The electron affinity, band gap and ionisation energy of films with (11-20) faces

Below are the electron affinity, band gap and ionisation energy of 8 films with (11-20) faces. All values come from calculations with r2SCAN+SOC in the unnamed plane-wave code. All crystal structures had first been relaxed with r2SCAN, and the calculations start from these.

```json
[
  {"crystal": "InP(11-20)", "crystal structure": "wurtzite", "film": "10.4 Å", "electron affinity (eV)": 3.9, "band gap (eV)": 1.65, "ionisation energy (eV)": 5.5},
  {"crystal": "HgGeS(11-20)", "crystal structure": "P3m1", "film": "10.7 Å", "electron affinity (eV)": 4.3, "band gap (eV)": 1.17, "ionisation energy (eV)": 5.4},
  {"crystal": "InCdSbS(11-20)", "crystal structure": "R3m", "film": "11.0 Å", "electron affinity (eV)": 4.0, "band gap (eV)": 1.12, "ionisation energy (eV)": 5.1},
  {"crystal": "CuGeAsSe(11-20)", "crystal structure": "R3m", "film": "3.9 Å", "electron affinity (eV)": 4.2, "band gap (eV)": 1.11, "ionisation energy (eV)": 5.3},
  {"crystal": "SrCuAs(11-20)", "crystal structure": "P6_3/mmc", "film": "4.2 Å", "electron affinity (eV)": 2.5, "band gap (eV)": 1.08, "ionisation energy (eV)": 3.5},
  {"crystal": "Sr2Au2AsP(11-20)", "crystal structure": "P-6m2", "film": "4.4 Å", "electron affinity (eV)": 2.8, "band gap (eV)": 0.88, "ionisation energy (eV)": 3.7},
  {"crystal": "BaHfAs2(11-20)", "crystal structure": "R-3m", "film": "8.0 Å", "electron affinity (eV)": 2.9, "band gap (eV)": 0.54, "ionisation energy (eV)": 3.5},
  {"crystal": "CuSiAsS(11-20)", "crystal structure": "R3m", "film": "9.4 Å", "electron affinity (eV)": 4.8, "band gap (eV)": 0.43, "ionisation energy (eV)": 5.2}
]
```

With 1.65 eV, the band gap of InP(11-20) is the largest in the table. The band gap of CuSiAsS(11-20), 0.43 eV, is the smallest. As a tendency, a larger band gap goes with a higher ionisation energy. A few crystals may depart from it.

Not every pair follows the tendency. SrCuAs(11-20) has the larger band gap (1.08 eV, compared with 0.43 eV for CuSiAsS(11-20)), yet its ionisation energy is lower (3.5 eV, compared with 5.2 eV). If we take only the 5 crystals that contain arsenic, the mean band gap is 0.81 eV. The crystals outside this group give a mean of 1.31 eV.